Below are 13 crystals that contain tin with their formation energy and mean nearest-neighbour distance. We computed them with PBEsol, using VASP 6.6.1. Mean atomic masses come from the formulas, not from the calculations.

| crystal | structure | formation energy (eV/atom) | mean nearest-neighbour distance (Å) | mean atomic mass (u) |
|---|---|---|---|---|
| Al2SnO5 | Cmcm | -2.5461 | 1.886 | 31.58 |
| Si5Sn | Pm | 0.0877 | 2.388 | 43.19 |
| MnSnO3 | R-3 | -1.5687 | 2.065 | 44.33 |
| Hf3SnS8 | R-3m | -1.2606 | 2.538 | 75.89 |
| WSnC2 | P3m1 | 0.8078 | 2.075 | 81.64 |
| Sn2SeS | Pmm2 | -0.4394 | 2.854 | 87.11 |
| Ge3Sn3Te2Se3S | Amm2 | -0.2495 | 2.720 | 91.52 |
| Si2GeSn2Pb | P3m1 | 0.2083 | 2.630 | 95.57 |
| MgSnSb2 | R3m | -0.0490 | 2.780 | 96.63 |
| Ta6AlSnC4 | P-6m2 | -0.5647 | 2.303 | 106.62 |
| Sn2Pb4TeSeS4 | C2 | -0.4579 | 2.915 | 116.75 |
| Sn2Pb4TeSe4S | Amm2 | -0.4518 | 2.945 | 128.48 |
| MgAu2Sn2Pb | R3m | -0.2745 | 2.796 | 143.81 |

In most cases, the crystal with the higher mean atomic mass also has the larger mean nearest-neighbour distance. The trend fails for Ta6AlSnC4 and Sn2SeS. Ta6AlSnC4 has the higher mean atomic mass of the two, 106.62 u against 87.11 u. Still, its mean nearest-neighbour distance is smaller, at 2.303 Å against 2.854 Å.